For 8 crystals of space group P-6m2, the formation energy, density and volume per atom were calculated with r2SCAN+rVV10 in the unnamed code, and the results are collected in the table. Unlike the other columns, the mean atomic mass is not calculated but taken from the formula of each crystal.

\begin{tabular}{lrrrr}
\hline
crystal & formation energy (eV/atom) & density (g/cm³) & mean atomic mass (u) & volume per atom (Å³) \\
\hline
Mn3Cr3Ir2 & 0.20 & 12.52 & 88.16 & 11.7 \\
CdGeSe2 & -0.17 & 4.63 & 85.75 & 30.7 \\
NbW2MoTe8 & -0.24 & 8.37 & 131.44 & 26.1 \\
CdSnS2 & -0.41 & 3.97 & 73.81 & 30.9 \\
YPbAsI2 & -0.73 & 4.61 & 124.97 & 45.0 \\
TiMo3Se8 & -0.85 & 6.37 & 80.62 & 21.0 \\
TiNbW2Se4S4 & -0.99 & 6.58 & 79.38 & 20.0 \\
HfIn2CdO6 & -2.05 & 7.50 & 61.65 & 13.6 \\
\hline
\end{tabular}

The largest volume per atom in the table belongs to YPbAsI2 (45.0 Å³), the smallest to Mn3Cr3Ir2 (11.7 Å³). The density and the volume per atom broadly move in opposite directions: where the density is higher, the volume per atom is mostly smaller. One counterexample is NbW2MoTe8, whose density of 8.37 g/cm³ is higher than that of TiNbW2Se4S4 (6.58 g/cm³), although its volume per atom, 26.1 Å³, is larger than the 20.0 Å³ of TiNbW2Se4S4. The higher density of NbW2MoTe8 comes from its heavier atoms. Their mean mass is 131.44 u, compared with 79.38 u for TiNbW2Se4S4, and this is enough to make up for the larger volume per atom of NbW2MoTe8, because density is mean atomic mass over volume per atom. CdGeSe2 and YPbAsI2 have nearly the same density (4.63 g/cm³ and 4.61 g/cm³) but clearly different values of the volume per atom: 30.7 Å³ and 45.0 Å³.